The table below lists the longitudinal speed of sound, transverse speed of sound, effective electron mass and band gap of 12 crystals of space group Fd-3m, calculated with PBEsol in the unnamed code.

\begin{tabular}{lrrrr}
\hline
crystal & longitudinal speed of sound (km/s) & transverse speed of sound (km/s) & electron mass (mₑ) & band gap (eV) \\
\hline
Lu2Hf2O7 & 5.62 & 3.14 & 0.50 & 2.5 \\
Si2Sb2O7 & 7.66 & 4.00 & 0.38 & 1.9 \\
Hf2Sb2O7 & 5.73 & 3.08 & 0.47 & 2.2 \\
Ti2Sb2O7 & 7.08 & 3.69 & 0.68 & 1.9 \\
ScInN2 & 7.22 & 4.09 & 0.27 & 1.6 \\
Lu2Mn2O7 & 6.78 & 3.80 & 0.68 & 1.2 \\
Mn2Sb2O7 & 7.02 & 3.72 & 1.09 & 0.3 \\
Y2Mn2O7 & 8.08 & 4.54 & 0.86 & 1.2 \\
Sn2Sb2O7 & 6.28 & 3.31 & 0.39 & 2.0 \\
Lu2Zr2O7 & 6.24 & 3.45 & 0.55 & 2.2 \\
La2Mn2O7 & 7.01 & 3.78 & 1.18 & 0.8 \\
Sr2NF & 4.90 & 2.85 & 0.34 & 1.4 \\
\hline
\end{tabular}

In general, where the longitudinal speed of sound is higher, the transverse speed of sound is higher too, with some exceptions. Ti2Sb2O7 does not fit this tendency. Its longitudinal speed of sound is higher than that of Lu2Mn2O7 (7.08 km/s against 6.78 km/s), yet its transverse speed of sound is lower (3.69 km/s against 3.80 km/s). Y2Mn2O7 has the highest transverse speed of sound in the table, at 4.54 km/s, and Sr2NF the lowest, at 2.85 km/s.